Films that contain oxygen, surface energy, ionisation energy, band gap and electron affinity

Calculated with PBEsol in Quantum ESPRESSO, the surface energy, ionisation energy, band gap and electron affinity of 9 films that contain oxygen are listed here.

\begin{tabular}{lrrrrrr}
\hline
crystal & crystal structure & film & surface energy (J/m²) & ionisation energy (eV) & band gap (eV) & electron affinity (eV) \\
\hline
Zr2N2O(001) & Pnma & 4.2 Å & 2.289 & 4.3 & 1.0 & 3.34 \\
Mg5ZnO6(100) & C2/m & 19.0 Å & 0.979 & 5.0 & 3.2 & 1.82 \\
InAgO2(11-20) & R-3m & 4.9 Å & 0.983 & 5.1 & 0.7 & 4.48 \\
AlIn2Cu3O6(100) & C2/m & 14.1 Å & 1.784 & 5.7 & 0.2 & 5.52 \\
LaTaO4(010) & Cmc2\_1 & 14.7 Å & 0.754 & 6.3 & 3.3 & 3.01 \\
HfCdAs2O8(100) & I-4m2 & 3.4 Å & 0.671 & 7.0 & 2.0 & 4.93 \\
SrMoSnO6(11-20) & P312 & 8.0 Å & 0.858 & 7.1 & 1.5 & 5.62 \\
TiSiO4(100) & Cmmm & 12.5 Å & 0.785 & 7.6 & 1.3 & 6.33 \\
Al2Ge2O7(001) & C2/c & 13.7 Å & 1.234 & 7.9 & 3.4 & 4.51 \\
\hline
\end{tabular}

The ionisation energy is highest for Al2Ge2O7(001) and lowest for Zr2N2O(001). A larger electron affinity tends to go with a higher ionisation energy, though not without exceptions. An exception is InAgO2(11-20). Its electron affinity, 4.48 eV, is larger than that of LaTaO4(010), 3.01 eV, but its ionisation energy, 5.1 eV, is lower than the 6.3 eV of LaTaO4(010).